### Computed values of volume per atom and phonon-limited resistivity at 300 K across crystals of two elements

For 11 crystals of two elements, the volume per atom and phonon-limited resistivity at 300 K were calculated with PBEsol using the unnamed code. The results are collected in the following table.

| crystal | volume per atom (Å³) | resistivity from phonons at 300 K (μΩ cm) |
|---|---|---|
| Cu2Ir (I4/mmm) | 12.39 | 10.70 |
| InPd3 (I4/mmm) | 15.64 | 4.61 |
| NbP (Cmcm) | 14.93 | 28.54 |
| Nb3Cu2 (I4/mmm) | 15.30 | 19.07 |
| Zr4O (Pm-3m) | 18.18 | 19.03 |
| NiRu2 (P-62m) | 12.45 | 23.99 |
| Ta3Pd (Pm-3n) | 16.92 | 113.74 |
| Ta3W (P4/mmm) | 17.05 | 10.17 |
| LiLu (CsCl type) | 22.95 | 29.10 |
| Ti2N (P-31m) | 11.91 | 89.47 |
| W2Mo (CdI2 type) | 15.58 | 5.32 |

Sorting the crystals by phonon-limited resistivity at 300 K does not bring out any consistent trend in the volume per atom. Of the crystals in the table, LiLu has the largest volume per atom at 22.95 Å³, and Ti2N the smallest at 11.91 Å³. For NbP and LiLu, the phonon-limited resistivity at 300 K values of 28.54 μΩ cm and 29.10 μΩ cm are nearly equal, whereas the volume per atom values of 14.93 Å³ and 22.95 Å³ are not.